**Cadmium-doped crystals: distance to the site's neighbours and change in volume per atom from calculation**

The distance to the site's neighbours and change in volume per atom shown for these 10 cadmium-doped crystals are calculated values, obtained with PBEsol in the unnamed plane-wave code.

| crystal | crystal structure | defect | mean distance to neighbours (Å) | change in volume (%) |
|---|---|---|---|---|
| AlAsN2O | Cc | Cd-doped, cell of 30 atoms | 2.140 | 3.02 |
| ZnAg2SiO4 | Pc | Cd-doped, cell of 32 atoms | 2.158 | 2.08 |
| CuBSe2 | I-42d | Cd-doped, cell of 40 atoms | 2.564 | 1.93 |
| ZnInAsSe | R3m | Cd-doped, cell of 28 atoms | 2.662 | 1.40 |
| Ga3In4As7 | R3m | Cd-doped, cell of 42 atoms | 2.630 | 0.62 |
| AlGa2In3N6 | Cm | Cd-doped, cell of 36 atoms | 2.173 | 0.09 |
| Sc3InN | Pm-3m | Cd-doped, cell of 35 atoms | 3.114 | -0.02 |
| GaInTe2 | R-3m | Cd-doped, cell of 52 atoms | 2.999 | -0.31 |
| In6Sb2As3P | Cm | Cd-doped, cell of 24 atoms | 2.904 | -0.71 |
| Rh3Pb2S2 | R-3m | Cd-doped, cell of 28 atoms | 2.852 | -0.87 |

- Crystals with a larger distance to the site's neighbours tend to have a smaller change in volume per atom.
- Cd-doped Sc3InN and Cd-doped Rh3Pb2S2 do not fit the pattern. The distance to the site's neighbours of Cd-doped Sc3InN, 3.114 Å, is larger than that of Cd-doped Rh3Pb2S2, 2.852 Å, but its change in volume per atom is larger: -0.02 % versus -0.87 %.
- The 6 crystals that contain indium have a mean change in volume per atom of 0.18 %, against 1.54 % for the rest.
- Compare Cd-doped ZnAg2SiO4 and Cd-doped AlGa2In3N6: nearly equal in distance to the site's neighbours (2.158 Å and 2.173 Å), they differ clearly in change in volume per atom (2.08 % and 0.09 %).